Sheets that contain sulfur: electron affinity, minimum direct gap and ionisation energy

For this exercise, 10 sheets that contain sulfur were calculated with optB88-vdW in VASP, and the table gives their electron affinity, minimum direct gap and ionisation energy. These calculations start from structures that had already been relaxed with PBE+D3(BJ).

| crystal | form | electron affinity (eV) | minimum direct gap (eV) | ionisation energy (eV) |
|---|---|---|---|---|
| ZrHfS4 | single layer | 5.47 | 1.134 | 6.588 |
| WMoS4 | 4 layers | 4.55 | 1.539 | 5.486 |
| SnSeS | 5 layers | 5.60 | 0.863 | 6.304 |
| PtSnS4 | 3 layers | 5.37 | 0.987 | 6.230 |
| MoS2 | turned 180°, S over Mo | 4.48 | 1.753 | 5.678 |
| WSeS | 4 layers | 3.87 | 1.742 | 4.711 |
| Bi2S2O | single layer | 4.29 | 0.983 | 5.273 |
| Mo2SeS3 | 2 layers | 4.19 | 1.581 | 5.223 |
| GaS | single layer | 4.05 | 2.613 | 6.552 |
| WS2 | 2 layers | 4.18 | 1.889 | 5.538 |

The largest minimum direct gap in the table is that of GaS, at 2.613 eV. At the other end stands SnSeS, with 0.863 eV. If we order the crystals by minimum direct gap, the electron affinity mostly falls along the list. Check ZrHfS4 and Bi2S2O for yourself. ZrHfS4 has the larger minimum direct gap (1.134 eV, against 0.983 eV for Bi2S2O), yet its electron affinity (5.47 eV) is larger than that of Bi2S2O (4.29 eV). Compare PtSnS4 with Bi2S2O. Their minimum direct gaps are almost equal, 0.987 eV and 0.983 eV, while their electron affinities differ clearly: 5.37 eV against 4.29 eV.